### Point defects in crystals that contain zirconium: calculated maximum atomic spin moment and maximum gap near the Fermi level

This table contains 9 point defects in crystals that contain zirconium. Their maximum atomic spin moment and maximum gap near the Fermi level were computed in VASP with HSE06. The structures used here had been relaxed beforehand with r2SCAN.

| crystal | crystal structure | defect | max. spin moment of an atom (μB) | max. gap near the Fermi level (eV) |
|---|---|---|---|---|
| ZrSiO4 | I4_1/amd | W-doped, cell of 48 atoms | 1.6 | 2.8 |
| ZrVF6 | Fm-3m | Zr-on-V antisite, cell of 32 atoms | 2.7 | 1.7 |
| ZrTiPb2O6 | Pmm2 | 8.33% F | 0.9 | 1.7 |
| ZrTi2Pb3O9 | Pm | 5.56% N | 0.5 | 1.6 |
| ZrO2 | P4_2/nmc | W-doped, cell of 24 atoms | 1.6 | 2.6 |
| Ba2ZrSnO6 | P4/mmm | Ba vacancy, cell of 29 atoms | 0.2 | 4.3 |
| ZrCrO3 | Pnma | 8.33% N | 3.7 | 1.1 |
| Zr3TiO8 | P-43m | 3.12% N | 0.5 | 3.3 |
| BaZrO3 | I4/mcm | Y-doped, cell of 40 atoms | 0.1 | 4.5 |

Of all entries, ZrCrO3 with 8.33% N has the largest maximum atomic spin moment, at 3.7 μB, while Y-doped BaZrO3 has the smallest, at 0.1 μB. A tendency is seen for the maximum atomic spin moment to fall as the maximum gap near the Fermi level rises: a larger maximum gap near the Fermi level mostly goes with a smaller maximum atomic spin moment. Against the trend, a larger maximum gap near the Fermi level is found for W-doped ZrSiO4 than for ZrTi2Pb3O9 with 5.56% N (2.8 eV and 1.6 eV), whereas the maximum atomic spin moment of W-doped ZrSiO4 is larger: 1.6 μB, compared with 0.5 μB.